We consider here 13 crystals that contain bismuth, whose minimum direct gaps were computed with LDA in VASP 6.6.1 and are listed in the table that follows. The crystal structures had previously been relaxed with PBEsol. The mean atomic mass depends only on the formula and is therefore not a calculated quantity.

```
crystal     structure  minimum direct gap (eV)  mean atomic mass (u)
Ca2NbBiO6        Pmm2                    1.887                    48
LaAl2BiO6         R32                    2.738                    50
LiBiO3         P2_1/c                    0.575                    53
LiBiO3           R-3c                    0.770                    53
AlBiO3            R3c                    2.964                    57
TiRuBi2O6          R3                    0.624                    66
Ba2YBiO6       P4/mmm                    0.466                    67
BaLaBiCl8          C2                    3.063                    70
Ba2BiSbO6         R-3                    2.695                    70
Ba3Bi2O6       I4/mmm                    0.861                    84
Bi2O3            P31c                    1.480                    93
Bi2SeO2        I4/mmm                    1.418                   106
Cs2BiSbTe4       C2/m                    1.174                   138
```

As far as these crystals are concerned, the minimum direct gap and the mean atomic mass seem to vary independently. The minimum direct gap ranges from 0.466 eV for Ba2YBiO6 to 3.063 eV for BaLaBiCl8.